Calculated minimum direct gaps of crystals that contain oxygen

Listed below are the minimum direct gaps of 12 crystals that contain oxygen, as calculated with vdW-DF-cx in SIESTA. Prior to these calculations, the structures were relaxed with PBE. No calculation is required for the mean atomic mass, which is determined by the formula.

| crystal | mean atomic mass (u) | minimum direct gap (eV) |
|---|---|---|
| Zr2HfO6 (P-3m1) | 50.8 | 3.6 |
| SrPbO3 (Cmcm) | 68.6 | 0.6 |
| HfTi3O8 (Pmm2) | 37.5 | 3.1 |
| RbAlO2 (Fd-3m) | 36.1 | 3.4 |
| SrHfO3 (Imma) | 62.8 | 4.0 |
| AlGaO3 (C2/m) | 28.9 | 3.0 |
| HfSn3O8 (Pmm2) | 55.2 | 1.3 |
| LuTaO4 (C2/c) | 70.0 | 4.0 |
| HfO2 (P4_2/nmc) | 70.2 | 4.6 |
| BaSrO2 (R-3m) | 64.2 | 2.6 |
| SrTiSnPbO6 (F-43m) | 55.7 | 2.8 |
| Al2O3 (C2/m) | 20.4 | 4.6 |

No clear relation between minimum direct gap and mean atomic mass is apparent in this table.